Calculated work function, surface energy and density of states near the Fermi level are given for 7 films that contain tantalum. The calculations were done with PBE in Quantum ESPRESSO.

```
crystal         crystal structure    film  work function (eV)  surface energy (J/m²)  DOS within 0.2 eV of the Fermi level (states/eV per atom)
HfTa2V2C5(010)               Imm2   4.4 Å                 3.4                  1.562                                                      0.453
Ta2NbSiC2(110)               I4mm   4.4 Å                 4.3                  1.807                                                      0.561
TiTaN2(10-10)               P-3m1  10.2 Å                 4.1                  1.841                                                      0.494
TaSi2(001)                   Fddd   8.7 Å                 4.3                  2.277                                                      0.881
TaNbAsP(010)                 Imm2  10.3 Å                 4.6                  2.468                                                      0.565
TaNbN2(11-20)               P-6m2   5.9 Å                 4.2                  2.903                                                      0.629
TaW2(10-10)                 P-3m1   3.9 Å                 4.3                  3.287                                                      1.217
```

When the crystals are compared, a higher surface energy is usually matched by a higher density of states near the Fermi level. One exception is TiTaN2(10-10) compared with Ta2NbSiC2(110): TiTaN2(10-10) has the higher surface energy of the two (1.841 J/m² against 1.807 J/m²), yet its density of states near the Fermi level is lower (0.494 states/eV per atom against 0.561 states/eV per atom). At the top of the range in surface energy stands TaW2(10-10), with 3.287 J/m². At the bottom stands HfTa2V2C5(010), with 1.562 J/m².